## Crystals of space group P-3m1 that contain platinum: volume per atom and density

Table contents: volume per atom and density of 14 crystals of space group P-3m1 that contain platinum, from PET-OMat-S calculations performed with UPET. Mean atomic mass is determined by the formula and was not computed.

```
crystal	volume per atom (Å³)	density (g/cm³)	mean atomic mass (u)
Ga2Pt9Sn	15.79	17.646	167.82
HgPt2Te3	25.63	10.514	162.26
In3Pt2	20.84	11.708	146.92
HgPt2Se3	22.21	10.314	137.94
Ga3Pt2	17.04	11.678	119.87
TiAl2Pt3	15.26	12.463	114.51
Co3Pt2	13.12	14.350	113.39
Cs2PtC2	30.00	5.368	96.98
Cu5Pt	12.68	11.196	85.47
Mn3Fe2Pt	12.45	10.479	78.60
NiPt2Si6	15.48	7.356	68.60
K2PtSi2	38.05	2.876	65.89
Na2PtC2	18.69	4.710	53.02
Na2PtGeO4	14.90	5.261	47.21
```

- The density of Ga2Pt9Sn, 17.646 g/cm³, is the maximum of the set. The minimum, 2.876 g/cm³, belongs to K2PtSi2.
- A higher mean atomic mass is mostly accompanied by a higher density.
- For HgPt2Te3 and Co3Pt2 the trend does not hold: HgPt2Te3 has the higher mean atomic mass (162.26 u, 113.39 u for Co3Pt2), and its density of 10.514 g/cm³ is lower than the 14.350 g/cm³ of Co3Pt2.
- The volume per atom of HgPt2Te3 (25.63 Å³) exceeds that of Co3Pt2 (13.12 Å³). Because density is mean atomic mass over volume per atom, this is why HgPt2Te3 is less dense although its atoms are heavier.